### Computed values: surface energy and mean nearest-neighbour distance of films with (010) faces that contain oxygen

In this example, the chgnet package and CHGNet 0.3.0 were used to calculate the surface energy and mean nearest-neighbour distance for 10 films with (010) faces that contain oxygen, and the results are collected in the table below.

| crystal | crystal structure | film | surface energy (J/m²) | mean nearest-neighbour distance (Å) |
|---|---|---|---|---|
| MgV2O6(010) | C2/m | 5.2 Å | 0.23 | 1.751 |
| SnSiO4(010) | Cmmm | 12.7 Å | 0.98 | 1.852 |
| HfTiO4(010) | Pc | 10.0 Å | 1.09 | 1.899 |
| NbAlO4(010) | Cmmm | 12.9 Å | 0.36 | 1.922 |
| Li2PdO2(010) | Immm | 3.8 Å | 0.42 | 1.963 |
| TiNbO4(010) | Cmmm | 3.4 Å | 0.76 | 1.971 |
| HfO2(010) | P2_1/c | 10.3 Å | 1.84 | 2.032 |
| ZrHfO4(010) | Pmmn | 5.4 Å | 1.34 | 2.060 |
| La2NiSnO6(010) | P2_1/c | 11.6 Å | 0.78 | 2.124 |
| CsO(010) | Immm | 6.4 Å | 0.02 | 2.181 |

Comparing surface energy and mean nearest-neighbour distance in this table, no clear relation between the two appears.